# Crystals of three elements: density, minimum direct gap, effective electron mass and formation energy

Listed below are 10 crystals of three elements, each with its density, minimum direct gap, effective electron mass and formation energy, all calculated with r2SCAN+rVV10 as implemented in VASP 6.6.1.

```
crystal      structure  density (g/cm³)  minimum direct gap (eV)  electron mass (mₑ)  formation energy (eV/atom)
MgSnS2          P4/nmm            3.323                    1.205                0.59                      −0.859
MgZrO3            P4mm            3.893                    3.037                0.45                      −3.104
CdSnS2             R3m            4.526                    0.891                0.39                      −0.446
MgSnO3            P4mm            4.711                    2.014                0.25                      −2.031
Ge3SnO6             R3            5.077                    3.570                1.34                      −1.598
Cd5TeSe4         I-4m2            5.610                    0.859                0.09                      −0.664
InBN2             C2/m            5.833                    0.444                0.25                      −0.184
NbFeP     half-Heusler            7.102                    1.480                0.29                      −0.645
Pb2TeSe         Pmn2_1            8.066                    0.733                0.16                      −0.563
Au4BrN           P-43m           10.879                    1.248                0.47                       0.522
```

Crystals with a higher formation energy tend, on the whole, to have a higher density as well. One departure concerns CdSnS2 and Cd5TeSe4. With a formation energy of −0.446 eV/atom, CdSnS2 exceeds Cd5TeSe4 (−0.664 eV/atom), while its density, at 4.526 g/cm³, is lower than that of Cd5TeSe4, at 5.610 g/cm³. Another such case is that of MgSnS2 and MgSnO3. The formation energy of MgSnS2, −0.859 eV/atom, is higher than that of MgSnO3, −2.031 eV/atom, whereas the density of MgSnS2 (3.323 g/cm³) is lower than that of MgSnO3 (4.711 g/cm³). Within this set, the highest density belongs to Au4BrN (10.879 g/cm³), while the lowest density is found for MgSnS2 (3.323 g/cm³).